Computed values of refractive index, transverse speed of sound and longitudinal speed of sound for crystals of three elements

The table lists the refractive index, transverse speed of sound and longitudinal speed of sound of 11 crystals of three elements, calculated with PBEsol in VASP 6.6.1.

```
crystal   structure  long-wavelength refractive index  transverse speed of sound (km/s)  longitudinal speed of sound (km/s)
TlNO3           R3m                             1.807                               1.0                                 2.1
CsLiS        P4/nmm                             2.091                               2.0                                 3.4
LiInS2     I4_1/amd                             2.818                               3.0                                 4.9
Mg3Se2S       I-4m2                             2.131                               2.3                                 5.0
BaSrO2       P4/mmm                             2.025                               2.9                                 5.1
Mg3CdO4       P-43m                             1.911                               3.0                                 6.4
YGaO3      P6_3/mmc                             2.061                               3.6                                 7.0
Al3InN4          Pm                             2.294                               4.6                                 8.3
Sc3Ga2N5       C2/m                             3.112                               4.9                                 8.4
ScAlO3         C2/m                             1.952                               4.7                                 8.7
Si3GeO8        C2/m                             1.915                               6.3                                10.5
```

On the whole, a higher longitudinal speed of sound goes with a higher transverse speed of sound. BaSrO2 and LiInS2 go against this tendency: BaSrO2 has the higher longitudinal speed of sound of the two (5.1 km/s against 4.9 km/s), yet its transverse speed of sound, 2.9 km/s, is lower than that of LiInS2, 3.0 km/s. The mean longitudinal speed of sound is 4.4 km/s for the 3 crystals that contain sulfur and 7.1 km/s for the others.